The shear modulus, Poisson's ratio and longitudinal speed of sound of crystals that contain palladium

The table lists the shear modulus, Poisson's ratio and longitudinal speed of sound of 14 crystals that contain palladium, calculated with PBEsol in the unnamed plane-wave code. The mean atomic mass is not a result of the calculations. It follows directly from the chemical formula.

```
crystal                shear modulus (GPa)  mean atomic mass (u)  Poisson's ratio  longitudinal speed of sound (km/s)
PdRh2 (Immm)                        123.70                104.08             0.30                                5.85
NiPdSi2 (Pmm2)                       47.86                 55.32             0.38                                5.79
V3Pd2 (I4/mmm)                       62.09                 73.13             0.36                                5.63
TaPd8 (I4/mmm)                       76.28                114.70             0.34                                4.95
CaPd5 (P6/mmm)                       60.93                 95.36             0.31                                4.92
ScPd7As2 (I4/mmm)                    48.66                 93.97             0.37                                4.84
NiCu2Pd3Sn2 (Pmmm)                   48.21                 92.81             0.37                                4.66
Y3Zn2Pd (P4/mmm)                     37.47                 83.98             0.29                                4.40
CrPdPt3 (Cm)                        102.64                148.73             0.28                                4.40
CuPdSn (I4/mmm)                      38.05                 96.23             0.37                                4.34
NiCuPd2Sn4 (C2/m)                    37.04                101.24             0.36                                4.28
MnPdSb (half-Heusler)                25.71                 94.37             0.39                                4.22
InAu2Pd (P3m1)                       24.71                153.79             0.41                                3.40
PdPtBr4 (Pc)                          6.88                103.52             0.24                                1.77
```

Of the crystals in the table, PdRh2 has the highest longitudinal speed of sound (5.85 km/s) and PdPtBr4 has the lowest longitudinal speed of sound (1.77 km/s). There is a general trend in the table. When the shear modulus is higher, the longitudinal speed of sound is in most cases higher as well. Compare CrPdPt3 with NiPdSi2: the shear modulus is higher for CrPdPt3 (102.64 GPa) than for NiPdSi2 (47.86 GPa), while the longitudinal speed of sound of CrPdPt3 (4.40 km/s) is lower than that of NiPdSi2 (5.79 km/s). This is an exception to the tendency.